Elastic constant C44, minimum optical phonon frequency and elastic constant C33 of crystals that contain scandium

The table lists elastic constant C44, minimum optical phonon frequency and elastic constant C33 for 10 crystals that contain scandium. All values were calculated at the MACE-MPA-0 level with MACE.

```
crystal	C44 (GPa)	min. optical phonon at Γ (cm⁻¹)	C33 (GPa)
Sc3S2 (R-3m)	55	121.93	159.8
ScMnBC (P4mm)	18	102.41	303.8
Sc2Ga3In3O12 (R3)	62	99.67	227.4
Sc2Zn4FeGe2 (I4/mmm)	42	70.57	140.3
LaLu2ScO6 (P3m1)	71	59.41	165.2
RbScCdN2 (P-4m2)	2	39.72	61.3
Sc2SeO2 (I4/mmm)	4	21.45	144.8
ScGaN2 (P4/mmm)	120	-46.73	296.4
ScAuSn (P6_3/mmc)	47	-77.73	130.9
ScRh5 (P6/mmm)	55	-78.35	337.0
```

The highest minimum optical phonon frequency in the table is that of Sc3S2 (121.93 cm⁻¹), the lowest that of ScRh5 (-78.35 cm⁻¹). No clear dependence of elastic constant C44 on minimum optical phonon frequency is apparent in these data.

Where the phonon table shows a negative frequency, the frequency is imaginary, and the structure is not stable in this form.